Table of maximum shift of a host atom, outward shift of the neighbours and density of states near the Fermi level for tantalum vacancies in crystals that contain selenium

All 9 tantalum vacancies in crystals that contain selenium in the table were run through VASP with PBE+D3(BJ) to obtain their maximum shift of a host atom, outward shift of the neighbours and density of states near the Fermi level.

```
crystal    crystal structure                                      defect  max. shift of a host atom (Å)  mean outward shift of neighbours (Å)  DOS within 0.4 eV of the Fermi level (states/eV per atom)
Ta3MoSe8                  Cm  Ta vacancy (site 3 of 3), cell of 23 atoms                           0.10                                  0.01                                                      0.497
TaSe2               P6_3/mmc                Ta vacancy, cell of 23 atoms                           0.10                                  0.03                                                      0.579
Ta2Se                 P4/nmm  Ta vacancy (8-fold site), cell of 23 atoms                           0.16                                 −0.06                                                      0.482
TaVSe4                 P-6m2                Ta vacancy, cell of 23 atoms                           0.09                                 −0.02                                                      0.526
TaPtSe2S2              P-3m1                Ta vacancy, cell of 23 atoms                           0.11                                 −0.09                                                      0.322
TaWSe4                 P-6m2                Ta vacancy, cell of 23 atoms                           0.09                                 −0.01                                                      0.288
TaWSe2S2                P3m1                Ta vacancy, cell of 23 atoms                           0.14                                  0.03                                                      0.251
TaMoSe2S2               P3m1                Ta vacancy, cell of 23 atoms                           0.14                                  0.03                                                      0.254
TaSeS                   P3m1  Ta vacancy (site 4 of 4), cell of 35 atoms                           1.45                                  0.49                                                      0.558
```

The highest density of states near the Fermi level in the table belongs to the Ta vacancy in TaSe2 (0.579 states/eV per atom), the lowest density of states near the Fermi level to the Ta vacancy in TaWSe2S2 (0.251 states/eV per atom). For this set, density of states near the Fermi level shows no obvious dependence on outward shift of the neighbours. Among the 4 crystals that contain sulfur, the mean density of states near the Fermi level comes to 0.346 states/eV per atom, while the others have a mean of 0.474 states/eV per atom.